### Band gaps for a set of crystals of two elements

This table contains band gaps of 8 crystals of two elements. The values come from PBE0 calculations run in Quantum ESPRESSO. Prior to these calculations, all structures had been relaxed with r2SCAN. The mean atomic mass is not a calculated result. It follows from the chemical formula.

```json
[
  {"crystal": "NbN", "structure": "I4_1md", "band gap (eV)": 1.49, "mean atomic mass (u)": 53.46},
  {"crystal": "FeSi", "structure": "P2_13", "band gap (eV)": 1.96, "mean atomic mass (u)": 41.97},
  {"crystal": "SrO2", "structure": "I4/mmm", "band gap (eV)": 5.45, "mean atomic mass (u)": 39.87},
  {"crystal": "TiO2", "structure": "P6_3/mmc", "band gap (eV)": 5.72, "mean atomic mass (u)": 26.62},
  {"crystal": "SrB6", "structure": "Pm-3m", "band gap (eV)": 1.08, "mean atomic mass (u)": 21.78},
  {"crystal": "RbF", "structure": "rock salt", "band gap (eV)": 8.38, "mean atomic mass (u)": 52.23},
  {"crystal": "MgH2", "structure": "rutile", "band gap (eV)": 5.60, "mean atomic mass (u)": 8.77},
  {"crystal": "FeS2", "structure": "Pnnm", "band gap (eV)": 2.88, "mean atomic mass (u)": 39.99}
]
```

Within this set, band gap does not follow mean atomic mass in any clear way. The band gap ranges from 1.08 eV for SrB6 to 8.38 eV for RbF.